Calculated with PBEsol in CP2K: maximum zone-centre phonon frequency without LO shift and density of states near the Fermi level of 14 crystals that contain niobium.

\begin{tabular}{lrr}
\hline
crystal & max. phonon at Γ, no LO shift (cm⁻¹) & DOS within 0.2 eV of the Fermi level (states/eV per atom) \\
\hline
Ta2NbN3 (P-6) & 686.9 & 0.108 \\
TaNbN2 (P-6m2) & 660.2 & 0.192 \\
NbBiO2 (R-3m) & 508.5 & 0.748 \\
TaNbC2 (P-6m2) & 699.0 & 0.418 \\
NbSe (NiAs type) & 240.3 & 0.740 \\
NbMo3 (Cu3Au type) & 249.7 & 1.519 \\
TaNbPC (P-6m2) & 562.9 & 0.494 \\
NbNi2Ge (Pmmn) & 292.3 & 0.893 \\
NbCo2Rh (P4/mmm) & 252.4 & 0.850 \\
TaNbS8 (P422) & 378.7 & 0.225 \\
NbAl3 (Cmmm) & 350.1 & 0.515 \\
TiTaNb2 (Heusler) & 210.7 & 1.790 \\
NbSiC2 (P3m1) & 716.0 & 0.579 \\
NbMo (Cmmm) & 249.2 & 0.599 \\
\hline
\end{tabular}

The density of states near the Fermi level ranges from 0.108 states/eV per atom for Ta2NbN3 to 1.790 states/eV per atom for TiTaNb2. Crystals with a higher density of states near the Fermi level mostly have a lower maximum zone-centre phonon frequency without LO shift. The tendency does not always hold. For NbSiC2, the density of states near the Fermi level is higher than for TaNbS8 (0.579 states/eV per atom against 0.225 states/eV per atom), and still its maximum zone-centre phonon frequency without LO shift is higher (716.0 cm⁻¹ against 378.7 cm⁻¹). Similar density of states near the Fermi level does not mean similar maximum zone-centre phonon frequency without LO shift. For NbBiO2 and NbSe, the density of states near the Fermi level is 0.748 states/eV per atom and 0.740 states/eV per atom, the maximum zone-centre phonon frequency without LO shift 508.5 cm⁻¹ and 240.3 cm⁻¹.